## Calculated Poisson's ratio and Young's modulus of crystals that contain selenium

Here 14 crystals that contain selenium are set out with their Poisson's ratio and Young's modulus. None of these figures is measured: each was computed with MACE-MPA-0 in MACE.

| crystal | Poisson's ratio | Young's modulus (GPa) |
|---|---|---|
| MgCd5Se3S3 (Pm) | 0.357 | 39 |
| Cd2Pb3SeS4 (R3m) | 0.352 | 47 |
| Cd4Te2SeS (Pm) | 0.341 | 37 |
| Zn6TeSe3S2 (Pm) | 0.303 | 65 |
| CuPSe (Pnma) | 0.348 | 49 |
| MgZn2Te2Se (Cm) | 0.314 | 48 |
| LaNbSe4 (C2/c) | 0.356 | 36 |
| Sr4SeS3 (Pm-3m) | 0.224 | 76 |
| ZrHfSiGeSe8 (I-4) | 0.380 | 44 |
| Mg3TeSe2 (Cmc2_1) | 0.333 | 43 |
| NaLi2Ga3Se3S3 (P31m) | 0.307 | 54 |
| Sn4Pb2Se3S3 (P2/m) | 0.315 | 55 |
| La3Y3TaNbSe14 (P1) | 0.304 | 45 |
| Bi2Sb2Te3Se3 (Pm) | 0.357 | 18 |

- Crystals with a higher Poisson's ratio tend, on the whole, to have a lower Young's modulus.
- This does not hold for every pair. Although the Poisson's ratio of Cd2Pb3SeS4 (0.352) is higher than that of Mg3TeSe2 (0.333), the Young's modulus of Cd2Pb3SeS4 is higher: 47 GPa against 43 GPa.
- Likewise, CuPSe has a higher Poisson's ratio than La3Y3TaNbSe14 (0.348 and 0.304 respectively), while its Young's modulus is higher (49 GPa and 45 GPa).